# Computed change in volume per atom and distance to the site's neighbours of point defects in crystals that contain oxygen

The following table gives the change in volume per atom and distance to the site's neighbours of 11 point defects in crystals that contain oxygen. The values are results of PET-OMAD-S+D3(BJ) calculations carried out in UPET.

| crystal | crystal structure | defect | change in volume (%) | mean distance to neighbours (Å) |
|---|---|---|---|---|
| Bi2SiO5 | Cmc2_1 | H-doped, cell of 32 atoms | 0.72 | 1.507 |
| Ba2TiSnO6 | Amm2 | Bi-doped, cell of 40 atoms | 3.61 | 2.171 |
| SnO2 | I4_1/amd | Bi-doped, cell of 30 atoms | 2.62 | 2.185 |
| Bi2S2O | P4/nmm | 25% Te | 8.90 | 3.015 |
| LiInO2 | P4/nmm | 12.5% Mg, +1.5% biaxial strain in the (001) plane | 0.59 | 1.920 |
| Ga3InCu4O8 | P2/m | Al-doped, cell of 32 atoms | −1.05 | 1.944 |
| SiGe3O8 | Pmmm | Sb-doped, cell of 48 atoms | 1.73 | 1.946 |
| AlAgO2 | P6_3/mmc | 12.5% As | 3.26 | 2.053 |
| KBi2SbO6 | R3 | P-doped, cell of 40 atoms | −3.98 | 1.749 |
| Mg5ZnO6 | C2/m | Al-doped, cell of 24 atoms | 0.24 | 1.981 |
| Cu2O | Pn-3m | 12.5% N | −0.39 | 1.783 |

On the whole, the change in volume per atom is larger where the distance to the site's neighbours is larger. Al-doped Ga3InCu4O8 and H-doped Bi2SiO5 do not fit the pattern. With 1.944 Å, Al-doped Ga3InCu4O8 has a larger distance to the site's neighbours than H-doped Bi2SiO5 with 1.507 Å, yet the change in volume per atom of Al-doped Ga3InCu4O8 (−1.05 %) is smaller than that of H-doped Bi2SiO5 (0.72 %). The largest change in volume per atom belongs to Bi2S2O with 25% Te (8.90 %) and the smallest to P-doped KBi2SbO6 (−3.98 %).